Lattice parameter a, Debye temperature and elastic constant C12 across a set of crystals with the cubic perovskite structure

Using UPET with PET-OMAD-S, the lattice parameter a, Debye temperature and elastic constant C12 were calculated for 18 crystals with the cubic perovskite structure, and the results are collected in the table below.

| crystal | a (Å) | elastic Debye temperature (K) | C12 (GPa) |
|---|---|---|---|
| SrTiO3 | 3.89 | 675.39 | 96.87 |
| KTaO3 | 3.99 | 584.63 | 74.64 |
| KMgF3 | 3.99 | 540.65 | 39.28 |
| BaNbO3 | 4.08 | 509.14 | 98.50 |
| BaSnO3 | 4.13 | 495.88 | 80.77 |
| PbTiO3 | 3.92 | 479.08 | 116.62 |
| ZrSnO3 | 4.13 | 475.33 | 86.12 |
| KZnF3 | 4.05 | 420.87 | 48.13 |
| PbZrO3 | 4.14 | 420.63 | 82.37 |
| NaZnF3 | 3.99 | 410.48 | 49.55 |
| RbZnF3 | 4.11 | 381.65 | 53.04 |
| NbPbO3 | 4.04 | 362.14 | 98.07 |
| CaWO3 | 3.94 | 337.30 | 114.81 |
| CsCaF3 | 4.49 | 335.54 | 25.88 |
| CsCdF3 | 4.46 | 272.82 | 37.47 |
| RbGeI3 | 5.81 | 158.04 | 4.74 |
| CsPbCl3 | 5.62 | 156.22 | 8.17 |
| CsPbI3 | 6.24 | 107.23 | 3.47 |

On the whole, the elastic constant C12 tends to be lower where the lattice parameter a is larger. ZrSnO3 departs from this tendency: its lattice parameter a is larger than that of KMgF3 (4.13 Å against 3.99 Å), yet its elastic constant C12 is higher (86.12 GPa against 39.28 GPa). KMgF3 and PbTiO3 have nearly the same lattice parameter a (3.99 Å and 3.92 Å), but their elastic constant C12 is clearly different, 39.28 GPa for KMgF3 and 116.62 GPa for PbTiO3. The series NaZnF3 49.55 GPa, KZnF3 48.13 GPa, RbZnF3 53.04 GPa changes only one element, which moves down a group of the periodic table. The elastic constant C12 does not change in a single direction along it. The mean elastic constant C12 is 94.31 GPa for the 9 crystals that contain oxygen and 29.97 GPa for the others.